### Densities of states near the Fermi level, computed for crystals that contain tin

This table covers 11 crystals that contain tin. Their densities of states near the Fermi level were calculated with PBEsol using CP2K. Relaxed structures served as input, obtained beforehand with rev-vdW-DF2. The mean atomic mass is not a calculated result. It follows from the chemical formula.

| crystal | mean atomic mass (u) | DOS within 0.2 eV of the Fermi level (states/eV per atom) |
|---|---|---|
| ReSnSe4 (P-6m2) | 103.5 | 0.58 |
| ReSnS4 (P-6m2) | 72.2 | 0.39 |
| Si3SnPbC3 (P3m1) | 55.8 | 0.23 |
| Sn2Te2SeS (P3m1) | 100.6 | 0.54 |
| Ge2Sn2Se3S3 (C2/m) | 71.6 | 0.37 |
| CuGeSn2O4 (Cm) | 54.7 | 0.49 |
| ReSnTe4 (P-6m2) | 135.9 | 0.65 |
| CuSn3O4 (P4mm) | 60.5 | 0.21 |
| GaSnBiTe4 (R3m) | 129.7 | 0.37 |
| ReSnTe2S2 (P3m1) | 104.0 | 0.70 |
| HfSi3SnC3 (P3m1) | 52.2 | 0.34 |

In this set the density of states near the Fermi level is highest for ReSnTe2S2 (0.70 states/eV per atom) and lowest for CuSn3O4 (0.21 states/eV per atom). In most cases, a crystal whose density of states near the Fermi level is higher also has a higher mean atomic mass. Sn2Te2SeS runs against this tendency: its density of states near the Fermi level of 0.54 states/eV per atom is higher than that of GaSnBiTe4 (0.37 states/eV per atom), yet its mean atomic mass, 100.6 u, is lower than the 129.7 u of GaSnBiTe4. Among the 4 crystals that contain rhenium, the density of states near the Fermi level averages 0.58 states/eV per atom. The remaining crystals average 0.36 states/eV per atom.